The table below lists the work function, mean nearest-neighbour distance and density of states near the Fermi level of 10 films with (100) faces, as calculated with PBEsol in VASP 6.6.1.

```
crystal	crystal structure	film	work function (eV)	mean nearest-neighbour distance (Å)	DOS within 0.2 eV of the Fermi level (states/eV per atom)
Ti5MoN6(100)	C2/m	8.9 Å	3.5	2.043	0.48
TaMoC2(100)	Imm2	5.9 Å	4.2	2.084	0.50
Nb3V2W3Si6Ge4(100)	–	12 Å, V at the surface	4.1	2.617	0.66
NiPdSi2(100)	Pmn2_1	8.5 Å	4.8	2.295	0.42
La2CuO4(100)	I4/mmm	9.9 Å	4.3	2.135	0.21
Ta3Ga2(100)	P4/mbm	10.2 Å	4.5	2.584	0.66
SnSb(100)	I-4m2	6.0 Å	4.0	3.054	0.51
Ni3Si2Ge(100)	–	8 Å, Ge at the surface	4.8	2.296	0.56
Os3Sb4P2(100)	–	9 Å, P at the surface	5.0	2.421	0.55
TiW3(100)	C2/m	13.4 Å	4.8	2.675	0.87
```

Crystals with a higher density of states near the Fermi level tended to have a larger mean nearest-neighbour distance as well. This tendency did not hold for Ta3Ga2(100) and SnSb(100). Although Ta3Ga2(100) had the higher density of states near the Fermi level (0.66 states/eV per atom against 0.51 states/eV per atom), its mean nearest-neighbour distance of 2.584 Å was smaller than the 3.054 Å of SnSb(100). The largest mean nearest-neighbour distance in the table was that of SnSb(100) (3.054 Å), and the smallest was that of Ti5MoN6(100) (2.043 Å).